The net spin moment per atom and degree of spin polarisation near the Fermi level shown below were not measured but calculated, with revPBE in PySCF, for 8 crystals of three elements. The geometry of each crystal was taken from a previous relaxation, which used PBEsol as its method. The mean atomic mass is listed only for comparison, since it can be found from the formula without any calculation.

```
crystal	structure	net moment per atom (μB)	mean atomic mass (u)	degree of spin polarisation (%)
MnMo3P4	P-6m2	0.1	58.3	9
HfCoSi	half-Heusler	0.3	88.5	28
SrCoO3	cubic perovskite	0.5	38.9	75
GdRh3B	Pm-3m	1.4	95.4	1
Fe2Co3Ni3	P-4m2	1.5	58.1	57
GdNi3B	Pm-3m	1.5	68.8	9
TbZn2Ga	Heusler	1.6	89.9	64
Gd2AuSn4	P-4m2	2.0	140.9	3
```

As a rule of thumb for this table, a higher degree of spin polarisation near the Fermi level mostly comes with a lower mean atomic mass, even if not every pair of crystals follows it. The comparison of TbZn2Ga with MnMo3P4 goes against the trend. Although TbZn2Ga has the higher degree of spin polarisation near the Fermi level of the two, 64 % rather than 9 %, its mean atomic mass is higher: 89.9 u against 58.3 u.

It can also help to split the table into groups. The 3 crystals that contain gadolinium have a mean degree of spin polarisation near the Fermi level of 4 %, while the rest have a mean of 47 %. If we sort the table by degree of spin polarisation near the Fermi level, SrCoO3 comes out on top with 75 %, and GdRh3B sits at the bottom with 1 %.